# Values of mean nearest-neighbour distance, density and formation energy calculated for crystals of space group Im-3

Calculated values of mean nearest-neighbour distance, density and formation energy for 14 crystals of space group Im-3 are collected in the table. All calculations used PBEsol and were run in GPAW.

```
crystal    mean nearest-neighbour distance (Å)  density (g/cm³)  formation energy (eV/atom)
CeRu4Sb12                               2.6440              8.5                     -0.3531
LaOs4P12                                2.3660              8.0                     -0.7085
Ga12W                                   2.7534              7.8                     -0.0421
LaRu4As12                               2.4838              7.8                     -0.5146
YOs4P12                                 2.3596              7.8                     -0.6584
Ga12Mo                                  2.7466              7.2                     -0.0962
NbGa12                                  2.7794              6.9                     -0.1091
TiGa12                                  2.7737              6.6                     -0.1273
LaRu4P12                                2.3501              5.9                     -0.7782
Al12W                                   2.7193              3.9                     -0.0739
TaAl12                                  2.7589              3.8                     -0.0547
Al12Mo                                  2.7153              3.3                     -0.1134
NbAl12                                  2.7556              3.1                     -0.0770
TiAl12                                  2.7454              2.8                     -0.0735
```

Ordered by mean nearest-neighbour distance, the crystals fall roughly into the same order of formation energy. The trend does not hold for TiGa12 relative to Al12W. The mean nearest-neighbour distance is larger for TiGa12 (2.7737 Å) than for Al12W (2.7193 Å), while the formation energy is lower for TiGa12 (-0.1273 eV/atom) than for Al12W (-0.0739 eV/atom).